# Crystals of three elements, with densities of states near the Fermi level

Listed: densities of states near the Fermi level of 8 crystals of three elements, computed with PBE in PySCF. Mean atomic masses are taken from the formulas, not from the calculations.

```
crystal,structure,mean atomic mass (u),DOS within 0.2 eV of the Fermi level (states/eV per atom)
YbPdBi,half-Heusler,163,2.033
DyPdBi,half-Heusler,159,2.497
LaInAu,P-62m,150,0.508
PrLuSn6,P4/mmm,129,0.584
SiGe4Pb3,P3m1,118,0.336
HfWN2,P-6m2,98,0.159
BaTaO3,cubic perovskite,73,0.244
Zr2NCl,P-6m2,58,0.369
```

A higher density of states near the Fermi level mostly goes with a higher mean atomic mass here. The trend is not followed by Zr2NCl and HfWN2. The density of states near the Fermi level of Zr2NCl is higher (0.369 states/eV per atom, against 0.159 states/eV per atom for HfWN2), while the mean atomic mass of Zr2NCl, at 58 u, is lower than the 98 u of HfWN2.